**Table of effective electron mass and band gap for crystals that contain oxygen**

We calculated the effective electron mass and band gap of 11 crystals that contain oxygen. The method was PW91, and the program was SIESTA. We did not relax the structures again. They had been relaxed with PBEsol before. Unlike the other columns, the mean atomic mass follows directly from the formula.

| crystal | structure | electron mass (mₑ) | mean atomic mass (u) | band gap (eV) |
|---|---|---|---|---|
| In2SiGeO7 | Cm | 0.3 | 40.2 | 2.5 |
| KAsO2 | R-3m | 0.4 | 36.5 | 0.5 |
| Zr2HfSiO8 | P-4m2 | 0.4 | 43.1 | 1.8 |
| Hf2SiSnO8 | Pm | 0.4 | 52.6 | 2.6 |
| BaSrScTaO6 | P4_2/mmc | 0.5 | 54.7 | 3.1 |
| BaSrTi2O6 | Amm2 | 0.6 | 41.7 | 2.0 |
| BaSc2ZrO6 | P4/mmm | 0.8 | 41.4 | 1.3 |
| RbLiTaNbO6 | R3m | 0.8 | 46.2 | 2.5 |
| Zr3Hf2O10 | I4/mmm | 0.9 | 52.7 | 3.4 |
| Zr2HfSnO8 | I-4 | 1.0 | 50.6 | 3.8 |
| Ti3SnO8 | R-3 | 1.5 | 32.5 | 1.7 |

The band gap and the mean atomic mass tend to rise together. A larger band gap usually comes with a higher mean atomic mass. Zr2HfSiO8 and In2SiGeO7 are a counterexample. With 2.5 eV against 1.8 eV, In2SiGeO7 has the larger band gap. But its mean atomic mass is lower: 40.2 u, against 43.1 u for Zr2HfSiO8.

Compare Zr2HfSnO8 with BaSrScTaO6 as well. Their band gaps are 3.8 eV and 3.1 eV, so the band gap of Zr2HfSnO8 is larger. Their mean atomic masses are 50.6 u and 54.7 u. The mean atomic mass of Zr2HfSnO8 is thus lower, which again goes against the trend. The mean band gap is 2.9 eV for the 4 crystals that contain hafnium, and 1.9 eV for the rest. The band gap ranges from 0.5 eV for KAsO2 to 3.8 eV for Zr2HfSnO8.